**Results for copper-doped crystals, substitution energy, distance to the site's neighbours and maximum atomic spin moment**

All 10 copper-doped crystals in the table were run with PBEsol in Quantum ESPRESSO, and the columns give substitution energy, distance to the site's neighbours and maximum atomic spin moment.

```
crystal   crystal structure                                                                defect  substitution energy (eV)  mean distance to neighbours (Å)  max. spin moment of an atom (μB)
ZnCdO2                 P3m1  Cu-doped, −2.4% biaxial strain in the (0001) plane, cell of 36 atoms                       2.6                            1.977                              0.56
MgZnCdO3               P3m1    Cu-doped, −1% biaxial strain in the (0001) plane, cell of 24 atoms                       4.9                            2.135                              0.59
Zn3CdO4                P3m1                                            Cu-doped, cell of 32 atoms                       2.6                            1.982                              0.55
MnAu              CsCl type                                            Cu-doped, cell of 32 atoms                      −0.3                            2.726                              3.84
HfO2                 P2_1/c                                            Cu-doped, cell of 24 atoms                      12.0                            2.132                              0.39
MgZnO2                 P3m1                                            Cu-doped, cell of 36 atoms                       2.7                            1.985                              0.59
Fe3Pt            Cu3Au type                                            Cu-doped, cell of 32 atoms                       0.8                            2.547                              2.65
FeCo              CsCl type                                            Cu-doped, cell of 32 atoms                       0.7                            2.445                              2.75
ZrHfO4                P-4m2                                            Cu-doped, cell of 24 atoms                      11.5                            1.959                              0.35
Al2CoPt              P4/mmm                                            Cu-doped, cell of 32 atoms                       0.7                            2.514                              0.77
```

Cu-doped MnAu has the largest distance to the site's neighbours here (2.726 Å), and Cu-doped ZrHfO4 the smallest (1.959 Å). Mostly, the crystals with a larger maximum atomic spin moment also show a larger distance to the site's neighbours.

Compare Cu-doped ZnCdO2 with Cu-doped HfO2: Cu-doped ZnCdO2 has the larger maximum atomic spin moment, 0.56 μB against 0.39 μB, while its distance to the site's neighbours of 1.977 Å is smaller than the 2.132 Å of Cu-doped HfO2. For the 6 entries that contain oxygen, the mean distance to the site's neighbours comes to 2.028 Å. The remaining crystals average 2.558 Å.